**Density of states near the Fermi level and defect formation energy across point defects in crystals that contain molybdenum**

The table lists density of states near the Fermi level and defect formation energy for 10 point defects in crystals that contain molybdenum. All values were calculated with r2SCAN in VASP.

| crystal | crystal structure | defect | DOS within 0.4 eV of the Fermi level (states/eV per atom) | defect formation energy (eV) |
|---|---|---|---|---|
| TaNb4Mo5 | P4/mmm | Ta-on-Mo antisite (site 3 of 3), cell of 40 atoms | 0.7 | 0.3 |
| WMo8 | I4/mmm | W-on-Mo antisite (next to 8 Mo), cell of 27 atoms | 0.6 | 0.0 |
| TiMoN2 | P3m1 | Mo vacancy (site 2 of 2), cell of 31 atoms | 0.5 | 0.9 |
| NbMoN2 | Pmm2 | N vacancy (next to 2 Mo and 4 Nb), cell of 31 atoms | 0.4 | 2.8 |
| HfTiMo2Si4 | C2/m | B interstitial, cell of 33 atoms | 0.3 | 0.5 |
| Ta2Mo2AsP3 | Cm | As-on-P antisite (site 3 of 3), cell of 24 atoms | 0.3 | 0.8 |
| ReMoTe2S2 | Imm2 | Te interstitial, cell of 25 atoms | 0.3 | 4.0 |
| TiAl6Mo | C2/m | N interstitial, cell of 25 atoms | 0.3 | 0.1 |
| AlMoB | Cmcm | B vacancy, cell of 29 atoms | 0.2 | 1.2 |
| W4MoSi10 | Immm | Mo-on-W antisite (site 1 of 2), cell of 30 atoms | 0.1 | −0.5 |

The Te interstitial in ReMoTe2S2 has the highest defect formation energy, at 4.0 eV. The Mo-on-W antisite in W4MoSi10 has the lowest, at −0.5 eV. Defect formation energy does not tell us much about density of states near the Fermi level here. There is no clear pattern.

Two conventions apply. The defects are neutral, and atoms are exchanged with the pure elements.